For 15 crystals that contain sulfur, the mean nearest-neighbour distance and formation energy given here were obtained from calculations with PET-OMat-S, performed in UPET 0.3.1.

| crystal | structure | mean nearest-neighbour distance (Å) | formation energy (eV/atom) |
|---|---|---|---|
| LiGaS2 | R3m | 2.27 | -0.92 |
| MgZn3S4 | P3m1 | 2.37 | -0.96 |
| NaCu4Se3S | P3m1 | 2.43 | -0.29 |
| LiCuAgS2 | I-4m2 | 2.48 | -0.28 |
| TaInS2 | P6_3/mmc | 2.58 | -0.88 |
| Na3SbS4 | I-43m | 2.59 | -0.77 |
| ZrSeS | Imma | 2.62 | -1.45 |
| Hg4PbS5 | Imm2 | 2.62 | -0.16 |
| Li2Sb2Se3S | Pm | 2.64 | -0.62 |
| BaZrS3 | Pnma | 2.68 | -1.83 |
| Hg3Pb2SeS4 | Imm2 | 2.70 | -0.22 |
| Ba3WS6 | Fm-3m | 2.70 | -1.23 |
| Bi2S3 | R-3m | 2.76 | 0.29 |
| RbLiS | P4/nmm | 2.82 | -1.20 |
| Sn2SeS | Imma | 2.96 | -0.42 |

No evident connection between the formation energy and the mean nearest-neighbour distance can be discerned in these data. Among the crystals in the table, Sn2SeS has the largest mean nearest-neighbour distance, at 2.96 Å, and LiGaS2 has the smallest mean nearest-neighbour distance, at 2.27 Å.